For 11 crystals of space group R32 we calculated the volume per atom and formation energy with WC, using SIESTA 5.4.2, and the results are collected in the following table.

| crystal | volume per atom (Å³) | formation energy (eV/atom) |
|---|---|---|
| Nb3V3Sn2 | 16.777 | -0.1054 |
| Al5W | 15.269 | -0.1447 |
| Al5Mo | 15.281 | -0.2294 |
| GaAg3O3 | 14.406 | -0.4946 |
| AlAg3O3 | 14.202 | -0.8219 |
| Ag3BO3 | 12.799 | -0.9440 |
| LiCuBi2O6 | 12.829 | -1.0213 |
| CdSiO3 | 10.316 | -1.9220 |
| ZnSiO3 | 8.953 | -2.1942 |
| MgSiO3 | 8.840 | -2.7446 |
| LaYAl2O6 | 10.514 | -3.5892 |

The highest formation energy belongs to Nb3V3Sn2 (-0.1054 eV/atom). The lowest formation energy belongs to LaYAl2O6 (-3.5892 eV/atom). Crystals with a larger volume per atom mostly have a higher formation energy as well. LaYAl2O6 and ZnSiO3 go against this. Although LaYAl2O6 has the larger volume per atom of the two, 10.514 Å³ against 8.953 Å³, its formation energy is lower, -3.5892 eV/atom against -2.1942 eV/atom. CdSiO3 and LaYAl2O6 have nearly the same volume per atom (10.316 Å³ and 10.514 Å³) but clearly different formation energies: -1.9220 eV/atom and -3.5892 eV/atom.